Below are band gaps of 10 crystals that contain scandium. None of the values is measured. They were computed in VASP with PBE. Structure relaxation used a different method: r2SCAN. Unlike the other columns, the mean atomic mass is taken from the formula.

| crystal | mean atomic mass (u) | band gap (eV) |
|---|---|---|
| Sc2BC2 (I4/mmm) | 24.9 | 0.000 |
| ScInBiN3 (I4mm) | 68.5 | 0.000 |
| YSc2Ga2N5 (Imm2) | 38.8 | 0.839 |
| Sc2GaN3 (Cmc2_1) | 33.6 | 1.028 |
| ScAlN2 (Pna2_1) | 25.0 | 2.996 |
| YScO3 (R-3c) | 36.4 | 3.773 |
| ScGaInN3 (I4mm) | 45.3 | 0.890 |
| Sc3Ga2InN6 (Cm) | 39.4 | 1.290 |
| Sc2O3 (P-3m1) | 27.6 | 3.436 |
| Sc3GaN4 (P4/mmm) | 32.6 | 0.230 |

Mean band gap: 1.039 eV for the 7 crystals that contain nitrogen, 2.403 eV for all others. No clear trend links the band gap to the mean atomic mass here.